# Crystals that contain silicon and their formation energy, density and volume per atom

For 10 crystals that contain silicon, the formation energy, density and volume per atom given below were obtained from r2SCAN+rVV10 calculations carried out in VASP 6.6.1.

| crystal | structure | formation energy (eV/atom) | density (g/cm³) | volume per atom (Å³) |
|---|---|---|---|---|
| Si11Sn | C2 | 0.043 | 2.82 | 21.013 |
| Si7Ge2C5 | R3m | 0.061 | 3.60 | 13.224 |
| Si2Te | Cmcm | 0.003 | 3.93 | 25.890 |
| SiSn | Imm2 | 0.219 | 4.30 | 28.330 |
| Ti3VSi4 | Pmmm | -0.489 | 4.57 | 13.933 |
| In2Si2O7 | C2/m | -2.593 | 5.03 | 11.934 |
| SiSnC | P3m1 | 0.448 | 5.08 | 17.296 |
| TiCo2MoSi2 | Pmn2_1 | -0.651 | 7.07 | 12.444 |
| NbWSi4 | P4/mmm | -0.390 | 7.72 | 13.949 |
| HfTiSiGe | Pmmm | -0.484 | 8.15 | 16.662 |

SiSn and In2Si2O7 mark the two ends of the volume per atom range, at 28.330 Å³ and 11.934 Å³ respectively. Formation energy and volume per atom are positively correlated in this set: crystals whose formation energy is higher mostly have a larger volume per atom. This does not apply to every pair. Si7Ge2C5 has a higher formation energy than HfTiSiGe (0.061 eV/atom and -0.484 eV/atom) and nevertheless a smaller volume per atom (13.224 Å³ and 16.662 Å³). The 3 crystals that contain tin have a mean volume per atom of 22.213 Å³, compared with 15.434 Å³ for the others.